Volume per atom and density for a set of crystals of space group P3m1

The table below lists the volume per atom and density of 11 crystals of space group P3m1, as calculated with PBE+D3(BJ) in VASP 6.6.1.

```
crystal	volume per atom (Å³)	density (g/cm³)
Cd2AsBr	31.10	5.1
ZrHfSnTe6	29.57	7.2
CuAuIBr	25.68	7.6
Ga4Hg4Se7S	24.63	7.0
ZrHfTeSeS2	23.97	6.2
Ti2Pt2Se7S	20.41	7.3
ZrVSeS3	19.78	4.4
Mo4Te2Se3S3	19.77	6.8
V2TeSe2S	19.64	5.9
V2W2Se5S3	18.52	7.2
TaAsF	16.25	9.4
```

The largest volume per atom in the table is found for Cd2AsBr, at 31.10 Å³, and the smallest volume per atom for TaAsF, at 16.25 Å³. The volume per atom and the density appear to vary independently of each other in this set. The density follows from two quantities: the mean atomic mass, in u, and the volume per atom, in Å³. Their quotient, multiplied by 1.6605, gives the density in g/cm³. Averaged over the 7 crystals that contain selenium, the volume per atom comes to 20.96 Å³, against 25.65 Å³ for the crystals that do not.

Calculations of this kind do not show whether all of these crystals can be made, and some of them exist only on paper.